Computed band gaps for crystals that contain bismuth

This table gives calculated band gaps for 14 crystals that contain bismuth. The calculations used HSE06@PBE and were run in GPAW. The crystal structures were relaxed beforehand with r2SCAN. The mean atomic mass is set by the formula alone, not by the calculations.

| crystal | band gap (eV) | mean atomic mass (u) |
|---|---|---|
| GaAu2BiO4 (P-3m1) | 1.0 | 92.1 |
| LiBiS2 (R-3m) | 2.0 | 70.0 |
| CsBiF4 (R-3m) | 6.1 | 69.6 |
| CsMo2BiO8 (P-3m1) | 4.9 | 55.1 |
| Cs2RbBiH6 (Fm-3m) | 2.6 | 56.6 |
| LaBi3O8 (Cm) | 1.7 | 74.5 |
| K3BiCl6 (Fm-3m) | 5.0 | 53.9 |
| NaBiTe2 (I4_1/amd) | 0.8 | 121.8 |
| Bi2O3 (P2_1/c) | 3.3 | 93.2 |
| Cs3Bi (Fm-3m) | 0.8 | 151.9 |
| Cs3Bi2AsF18 (P-3) | 5.2 | 51.4 |
| Ba2TaBiO6 (C2/m) | 3.6 | 76.1 |
| LiBiI4 (Imma) | 2.3 | 120.6 |
| BiIO (Pnma) | 2.8 | 117.3 |

LiBiS2 and CsBiF4 have nearly the same mean atomic mass (70.0 u and 69.6 u) but clearly different band gap (2.0 eV and 6.1 eV). The band gap mostly goes down as the mean atomic mass goes up. Bi2O3 and LiBiS2 go against this. Bi2O3 has the higher mean atomic mass (93.2 u against 70.0 u), yet its band gap is larger (3.3 eV against 2.0 eV).